**Computed Poisson's ratio, Debye temperature and maximum zone-centre phonon frequency without LO shift for crystals of space group Fm-3m that contain iron**

The table below lists the Poisson's ratio, Debye temperature and maximum zone-centre phonon frequency without LO shift of 10 crystals of space group Fm-3m that contain iron, all calculated with MACE-MPA-0 in MACE.

```
crystal    Poisson's ratio  elastic Debye temperature (K)  max. phonon at Γ, no LO shift (cm⁻¹)
FeAu7               0.4241                          141.0                                 140.2
FeNi6Pt             0.3077                          437.6                                 278.9
AlFe6SnC2           0.2699                          565.4                                 583.6
FeNi7               0.2982                          494.9                                 283.7
TaFe3               0.3292                          370.9                                 228.2
La2AlFeO6           0.2487                          563.9                                 541.3
FeW3                0.3389                          329.4                                 215.7
FeCu7               0.3467                          334.7                                 239.6
Ca2FeH6             0.2152                          654.0                                1762.3
Fe2Co21B6           0.2912                          566.4                                 576.9
```

There is a general tendency for the maximum zone-centre phonon frequency without LO shift to be higher in crystals whose Debye temperature is higher. This is not without exceptions. TaFe3, whose Debye temperature of 370.9 K is higher than that of FeCu7 (334.7 K), has a maximum zone-centre phonon frequency without LO shift of 228.2 cm⁻¹, which is lower than the 239.6 cm⁻¹ of FeCu7. Of all the crystals in the table, Ca2FeH6 shows the highest maximum zone-centre phonon frequency without LO shift (1762.3 cm⁻¹) and FeAu7 the lowest (140.2 cm⁻¹).